### Comparison of films that contain cobalt by calculated density of states near the Fermi level and maximum atomic spin moment

For 16 films that contain cobalt, the density of states near the Fermi level and maximum atomic spin moment were calculated with PBEsol using VASP 6.6.1, and the results are given in the table.

| crystal | crystal structure | film | DOS within 0.2 eV of the Fermi level (states/eV per atom) | max. spin moment of an atom (μB) |
|---|---|---|---|---|
| AlFeCo2(110) | – | 8 Å, Al at the surface | 0.649 | 2.6 |
| Al2CoAg(110) | P4/mmm | 4.0 Å | 0.681 | 0.5 |
| CaCoNiAs2(100) | I-4m2 | 6.0 Å | 0.690 | 0.0 |
| HfCoSi(110) | half-Heusler | 8.1 Å | 0.750 | 0.0 |
| TiMnCo2(110) | – | 8 Å, Mn at the surface | 0.791 | 3.5 |
| Cr6Co(111) | – | 11 Å, Co at the surface | 0.888 | 1.1 |
| FeCo(010) | Cmmm | 16.0 Å | 0.972 | 2.8 |
| FeCo3(001) | C2/c | 6.1 Å | 0.993 | 2.7 |
| Al5Co4Pt(110) | P4/mmm | 4.0 Å | 1.125 | 1.0 |
| ZnCo(11-20) | WC type | 3.8 Å | 1.170 | 1.6 |
| CoPd(11-20) | – | 8 Å, Pd at the surface | 1.193 | 2.0 |
| FeCo2Ni4(11-20) | R-3m | 6.1 Å | 1.211 | 2.9 |
| Co3Pd2(110) | I4/mmm | 5.5 Å | 1.216 | 2.0 |
| CoW(11-20) | WC type | 4.0 Å | 1.278 | 1.2 |
| Co5Ir(010) | Cmmm | 15.8 Å | 1.520 | 1.8 |
| Mn2Co(001) | Fmmm | 12.0 Å | 1.936 | 1.9 |

When the crystals are compared by maximum atomic spin moment, no consistent pattern in the density of states near the Fermi level emerges. When the table is divided into the 4 crystals that contain iron and the others, mean maximum atomic spin moments of 2.8 μB and 1.4 μB are found, respectively.